Below are calculated values of the maximum shift of a host atom, maximum atomic spin moment and defect formation energy for 18 point defects in crystals that contain chlorine, obtained with r2SCAN in the unnamed plane-wave code.

```
crystal      crystal structure                                                              defect  max. shift of a host atom (Å)  max. spin moment of an atom (μB)  defect formation energy (eV)
SrCl2                 fluorite                                        Sr vacancy, cell of 23 atoms                           0.08                             0.176                          11.1
Cs2LiYCl6                Fm-3m                                        Cl vacancy, cell of 29 atoms                           0.19                             0.145                           4.8
NaScNCl                    R3m                                         N vacancy, cell of 51 atoms                           0.12                             0.096                           4.7
K2PtCl4                 P4/mmm                                         K vacancy, cell of 27 atoms                           0.15                             0.130                           4.6
Zr4BrN4Cl3                   –                   Cl vacancy (site 1 of 2), sheet, cell of 35 atoms                           0.07                             0.075                           4.4
Li6BrClO2               P4/mmm                                        Br vacancy, cell of 39 atoms                           0.05                             0.017                           4.3
ThCl4                 I4_1/amd                                    H interstitial, cell of 31 atoms                           0.20                             0.205                           2.8
Cs2PtCl3F3                Fmm2                          Cl vacancy (site 2 of 2), cell of 35 atoms                           0.19                             0.407                           2.1
Rb2SnBr3Cl3               Fmm2                                   Cl interstitial, cell of 37 atoms                           0.49                             0.471                           1.9
K2BrClO6                   R3m                                        Cl vacancy, cell of 69 atoms                           1.24                             0.298                           1.6
Cu2WP2Cl2                    –                                  P vacancy, sheet, cell of 27 atoms                           0.79                             0.307                           1.6
Cs4TlCl5                    I4                                   Tl interstitial, cell of 41 atoms                           1.54                             0.187                           1.5
KCl                       Immm  K vacancy, −1% biaxial strain in the (110) plane, cell of 31 atoms                           0.12                             0.117                           1.4
ThCs2Cl6                 P-3m1                                   Cl interstitial, cell of 28 atoms                           0.45                             0.352                           1.3
Na3Ag2Cl5                 Immm                                        Ag vacancy, cell of 29 atoms                           0.25                             0.133                           1.0
CaCl2O4                      –                                 Cl vacancy, sheet, cell of 27 atoms                           0.68                             0.346                           0.9
LaCl3                   P6_3/m                                        Cl vacancy, cell of 23 atoms                           0.14                             0.132                           0.5
CsRbNi2Cl6               P-6m2                                    F interstitial, cell of 31 atoms                           1.56                             1.588                          -0.3
```

The maximum shift of a host atom and the maximum atomic spin moment broadly rise together: a larger maximum shift of a host atom usually comes with a larger maximum atomic spin moment. A counterexample is the Tl interstitial in Cs4TlCl5, whose maximum shift of a host atom (1.54 Å) is larger than that of the Cl vacancy in Cs2PtCl3F3 (0.19 Å) but whose maximum atomic spin moment (0.187 μB) is smaller than the value for the Cl vacancy in Cs2PtCl3F3 (0.407 μB). The same holds for the K vacancy in K2PtCl4 relative to the Sr vacancy in SrCl2, where the maximum shift of a host atom is larger for the K vacancy in K2PtCl4 (0.15 Å versus 0.08 Å) while the maximum atomic spin moment is smaller for the K vacancy in K2PtCl4, at 0.130 μB against 0.176 μB. The Tl interstitial in Cs4TlCl5 and the F interstitial in CsRbNi2Cl6 have nearly the same maximum shift of a host atom (1.54 Å and 1.56 Å), yet their maximum atomic spin moment differs clearly, 0.187 μB against 1.588 μB. Across the table, the maximum atomic spin moment ranges from 0.017 μB for the Br vacancy in Li6BrClO2 to 1.588 μB for the F interstitial in CsRbNi2Cl6. The defects here carry no charge, and their energies assume exchange of atoms with the pure elements.